### Calculated substitution energy, distance to the site's neighbours, change in volume per atom and gap between filled and empty levels of indium-doped crystals that contain gallium

The following 6 indium-doped crystals that contain gallium are listed with their substitution energy, distance to the site's neighbours, change in volume per atom and gap between filled and empty levels, as calculated with r2SCAN in the unnamed program.

```
crystal,crystal structure,defect,substitution energy (eV),mean distance to neighbours (Å),change in volume (%),gap between filled and empty levels (eV)
Ti3Ga,P6_3/mmc,"In-doped, cell of 24 atoms",0.8,2.8937,1.9,0.000
Ga5As4P,Cm,"In-doped, cell of 30 atoms",0.3,2.5934,1.6,1.099
GaAs,wurtzite,"In-doped, cell of 36 atoms",0.3,2.5959,1.3,0.863
Ga2SbAs,P-4m2,"In-doped, cell of 32 atoms",0.2,2.7012,1.4,0.190
ZnAlGaSe4,I-4,"In-doped, cell of 35 atoms",0.1,2.5876,1.1,2.451
GaCuHg2S4,I-4,"In-doped, cell of 32 atoms",-0.3,2.5226,1.0,0.000
```

As a rule, the crystals with the higher substitution energy are also those whose change in volume per atom is larger. The trend does not hold everywhere. Compared with In-doped Ga2SbAs, In-doped GaAs has a higher substitution energy (0.3 eV against 0.2 eV), but its change in volume per atom is smaller (1.3 % against 1.4 %). Of the crystals in the table, In-doped Ti3Ga has the largest change in volume per atom at 1.9 %, and In-doped GaCuHg2S4 has the smallest, at 1.0 %.

The defects are neutral, and their energies are for atoms exchanged with the pure elements.